# Crystals that contain cobalt and their calculated mean nearest-neighbour distance and density of states near the Fermi level

The entries in the table are the mean nearest-neighbour distance and density of states near the Fermi level of 7 crystals that contain cobalt, computed with MS2 in VASP. The mean atomic mass is simply obtained from the formula, whereas the other values come from the calculations.

```
crystal        structure  mean atomic mass (u)  mean nearest-neighbour distance (Å)  DOS within 0.2 eV of the Fermi level (states/eV per atom)
CoCuMo6             Pm-3                 87.27                               2.4891                                                       1.21
Ti2TaCoSi4          Pmmm                 55.99                               2.4705                                                       0.76
Al2CoCu           I4/mmm                 44.11                               2.4610                                                       0.48
CoMoSi      half-Heusler                 60.99                               2.3829                                                       1.02
AlCoCu      half-Heusler                 49.82                               2.3607                                                       0.80
CoSiGe      half-Heusler                 53.22                               2.3540                                                       0.39
HfCo2Si2          I4/mmm                 70.51                               2.3406                                                       0.38
```

As a rule, though not always, a crystal with a higher density of states near the Fermi level also has a larger mean nearest-neighbour distance. CoMoSi and Ti2TaCoSi4 show that the rule can fail. The density of states near the Fermi level is higher for CoMoSi (1.02 states/eV per atom) than for Ti2TaCoSi4 (0.76 states/eV per atom), whereas the mean nearest-neighbour distance is smaller for CoMoSi (2.3829 Å) than for Ti2TaCoSi4 (2.4705 Å). The density of states near the Fermi level ranges from 0.38 states/eV per atom for HfCo2Si2 to 1.21 states/eV per atom for CoCuMo6.